The following defect formation energy and outward shift of the neighbours values were obtained from UPET calculations with PET-OMat-S. The set comprised 9 point defects in crystals that contain zinc.

| crystal | crystal structure | defect | defect formation energy (eV) | mean outward shift of neighbours (Å) |
|---|---|---|---|---|
| ZnCdHgS3 | P3m1 | Hg-on-Zn antisite, +2% biaxial strain in the (0001) plane, cell of 24 atoms | 1.1 | 0.16 |
| Zn4CdSeS4 | R3m | Cd-on-Zn antisite (site 3 of 4), cell of 30 atoms | 0.4 | 0.15 |
| Zn4TeSe3 | P-43m | Te-on-Se antisite, cell of 32 atoms | 0.5 | 0.13 |
| Li3Zn2SbO6 | C2/m | Li vacancy (site 1 of 2), cell of 35 atoms | 3.7 | 0.07 |
| Li2Zn2AsP | R3m | Li vacancy (10-fold site), +1.2% biaxial strain in the (0001) plane, cell of 23 atoms | 1.6 | −0.05 |
| ZnCu2O4 | I4_1/a | Cu-on-Zn antisite, cell of 28 atoms | 1.8 | −0.11 |
| MgZn2S3 | R3m | S vacancy (site 1 of 6), cell of 35 atoms | 3.7 | −0.11 |
| ZnAl2Se4 | I-4 | Al vacancy (site 1 of 2), cell of 34 atoms | 3.9 | −0.44 |
| ZnGa2Te4 | I-4 | Ga vacancy (site 2 of 2), cell of 34 atoms | 2.1 | −0.48 |

The outward shift of the neighbours was largest for the Hg-on-Zn antisite in ZnCdHgS3 (0.16 Å) and smallest for the Ga vacancy in ZnGa2Te4 (−0.48 Å). As a rule, where the outward shift of the neighbours was larger, the defect formation energy was lower.

Against the tendency, the Li vacancy in Li3Zn2SbO6 shows a larger outward shift of the neighbours than the Cu-on-Zn antisite in ZnCu2O4 (0.07 Å vs. −0.11 Å), while its defect formation energy is higher (3.7 eV vs. 1.8 eV). The 3 crystals that contain sulfur had a mean outward shift of the neighbours of 0.07 Å, the others one of −0.15 Å.

Only neutral defects were considered. The energies given assumed that atoms were exchanged with the pure elements.